This table gives the volume per atom, density and minimum direct gap of 9 crystals of four elements as calculated with vdW-DF-C09 in SIESTA. Unlike the other columns, the mean atomic mass needs no calculation. It is fixed by the chemical formula.

| crystal | structure | volume per atom (Å³) | mean atomic mass (u) | density (g/cm³) | minimum direct gap (eV) |
|---|---|---|---|---|---|
| NaCNO | R3m | 13.837 | 16.25 | 1.95 | 4.611 |
| LiGaAs2O7 | C2 | 11.557 | 30.77 | 4.42 | 2.441 |
| Mg2Zn2CdSe5 | Imm2 | 25.557 | 68.66 | 4.46 | 1.511 |
| MgGa2SiO6 | P-6m2 | 10.203 | 28.78 | 4.68 | 0.635 |
| SbAsTe2Se | R3m | 28.472 | 106.17 | 6.19 | 0.245 |
| Sr2HfTiO6 | Fm-3m | 12.841 | 49.76 | 6.43 | 2.506 |
| Li2TaSbO6 | R3 | 10.603 | 41.26 | 6.46 | 2.981 |
| Ge2Bi2Te4S | R3m | 30.011 | 122.85 | 6.80 | 0.758 |
| Sr2ZrHfN4 | C2/m | 14.201 | 62.62 | 7.32 | 0.663 |

The largest volume per atom in this set belongs to Ge2Bi2Te4S (30.011 Å³) and the smallest to MgGa2SiO6 (10.203 Å³). The volume per atom and the mean atomic mass move mostly in the same direction: a larger volume per atom usually goes with a higher mean atomic mass.

Compare NaCNO with Li2TaSbO6: although NaCNO has the larger volume per atom, 13.837 Å³ as opposed to 10.603 Å³, its mean atomic mass (16.25 u) is lower than that of Li2TaSbO6 (41.26 u). If only the 5 crystals that contain oxygen are taken, the mean volume per atom is 11.808 Å³. For the crystals that remain it is 24.560 Å³.

Calculations of this kind do not show whether all of these crystals can be made, and some of them exist only on paper.